We calculated the distance to the site's neighbours and change in volume per atom of 16 point defects in crystals that contain arsenic with GFN1-xTB. The calculations used tblite. The table gives the results.

```
crystal      crystal structure                                                                defect  mean distance to neighbours (Å)  change in volume (%)
AlGa7As8                    Pm                                            Te-doped, cell of 32 atoms                             2.75                 2.760
AlGa4As2P3                Imm2                                                              12.5% Ge                             2.52                 1.188
Al2AsP                    P3m1                                            Se-doped, cell of 32 atoms                             2.50                 2.442
GaAs                     I-4m2                       6.25% Si, −2% biaxial strain in the (001) plane                             2.36                 0.482
InAs               zinc blende                                                                3.7% B                             2.10                -2.899
Ga3InAs4                 P-43m                                            Pb-doped, cell of 32 atoms                             2.76                 2.109
Ga6SbAs5                  P3m1                                            Cd-doped, cell of 36 atoms                             2.70                 0.842
In5As4P                     Cm                                                                10% Zn                             2.52                -0.880
Al3Ga3SbAs5               P3m1                                             P-doped, cell of 36 atoms                             2.42                -0.393
BAs                      P-6m2                                                              12.5% Ge                             1.96                 4.984
Al4As3P                   Amm2                                            Sb-doped, cell of 32 atoms                             2.58                 0.852
AlAs                  wurtzite                                                                25% Zn                             2.54                 3.362
In7As4P3                    R3                                            Te-doped, cell of 28 atoms                             2.85                 2.123
GaAlAs2                   P3m1  Ge-doped, −0.8% biaxial strain in the (0001) plane, cell of 36 atoms                             2.59                 0.369
Ga3InAs2P2                 R3m                                            Se-doped, cell of 32 atoms                             2.59                 2.111
B3AsP2                    Imm2                                            Sn-doped, cell of 30 atoms                             2.18                 1.304
```

We find no clear link between distance to the site's neighbours and change in volume per atom in these crystals. The distance to the site's neighbours of Se-doped Al2AsP (2.50 Å) is close to that of In5As4P with 10% Zn (2.52 Å). The change in volume per atom, however, is 2.442 % for Se-doped Al2AsP and -0.880 % for In5As4P with 10% Zn. The distance to the site's neighbours is largest for Te-doped In7As4P3, at 2.85 Å, and smallest for BAs with 12.5% Ge, at 1.96 Å.